Computed values of density of states near the Fermi level and work function for films with (001) faces

Calculations with RPBE in SIESTA were carried out for 16 films with (001) faces, and the resulting density of states near the Fermi level and work function are tabulated below. Before the values were computed, the structures were relaxed with PBEsol.

```
crystal        crystal structure                     film  DOS within 0.2 eV of the Fermi level (states/eV per atom)  work function (eV)
CoNi2Si6(001)               Immm                   11.3 Å                                                        0.2                4.64
AlCo(001)                      –  12 Å, Al at the surface                                                        0.9                4.13
W3Si4As2(001)                  –  12 Å, As at the surface                                                        0.7                4.68
CoIr(001)                   C2/m                    8.6 Å                                                        1.5                4.43
NiSi(001)                   Pnma                   11.0 Å                                                        0.4                4.14
W3Si4Ge2(001)                  –  12 Å, Ge at the surface                                                        0.6                4.23
PtGe2(001)                  Pnnm                   11.7 Å                                                        0.5                4.29
Al2Co3Ag(001)                  –  12 Å, Ag at the surface                                                        0.9                4.06
NiGe(001)                   Pnma                    8.6 Å                                                        0.5                4.18
PtSi(001)                   Pnma                   11.9 Å                                                        0.3                4.55
Al4Ni3(001)                 C2/m                   18.6 Å                                                        0.4                4.22
Mn2Fe3(001)                 Fmmm                    9.9 Å                                                        1.3                4.47
TiSi(001)                   Pnma                    7.4 Å                                                        1.0                3.66
CoCu5(001)                  P2/m                   12.4 Å                                                        0.7                4.68
PtBi2(001)                  Pa-3                   13.4 Å                                                        0.4                3.66
RuO2(001)                   Pa-3                    7.2 Å                                                        0.5                4.75
```

If the crystals are sorted by density of states near the Fermi level, the values of work function show no recognisable trend.